# Computed minimum direct gaps for crystals of two elements

This brief covers 10 crystals of two elements. Their minimum direct gaps, as listed in the table, were calculated with PW91 in FLEUR. The structures used here are those obtained from an earlier relaxation with PBEsol. The mean atomic mass requires no calculation beyond the formula and is given for reference.

```json
[
  {"crystal": "LiF", "structure": "rock salt", "minimum direct gap (eV)": 9.184, "mean atomic mass (u)": 13},
  {"crystal": "AlN", "structure": "WC type", "minimum direct gap (eV)": 1.653, "mean atomic mass (u)": 20},
  {"crystal": "TiO2", "structure": "P4_2/nmc", "minimum direct gap (eV)": 2.486, "mean atomic mass (u)": 27},
  {"crystal": "NiF2", "structure": "rutile", "minimum direct gap (eV)": 1.457, "mean atomic mass (u)": 32},
  {"crystal": "CoF2", "structure": "rutile", "minimum direct gap (eV)": 0.644, "mean atomic mass (u)": 32},
  {"crystal": "ZnO", "structure": "rock salt", "minimum direct gap (eV)": 2.326, "mean atomic mass (u)": 41},
  {"crystal": "GaN", "structure": "zinc blende", "minimum direct gap (eV)": 1.776, "mean atomic mass (u)": 42},
  {"crystal": "HfO2", "structure": "P4_2/nmc", "minimum direct gap (eV)": 4.784, "mean atomic mass (u)": 70},
  {"crystal": "PbCl2", "structure": "fluorite", "minimum direct gap (eV)": 3.982, "mean atomic mass (u)": 93},
  {"crystal": "SrTe", "structure": "rock salt", "minimum direct gap (eV)": 2.421, "mean atomic mass (u)": 108}
]
```

For these crystals, mean atomic mass and minimum direct gap vary largely independently of one another. The largest minimum direct gap in the table belongs to LiF (9.184 eV). The smallest belongs to CoF2 (0.644 eV).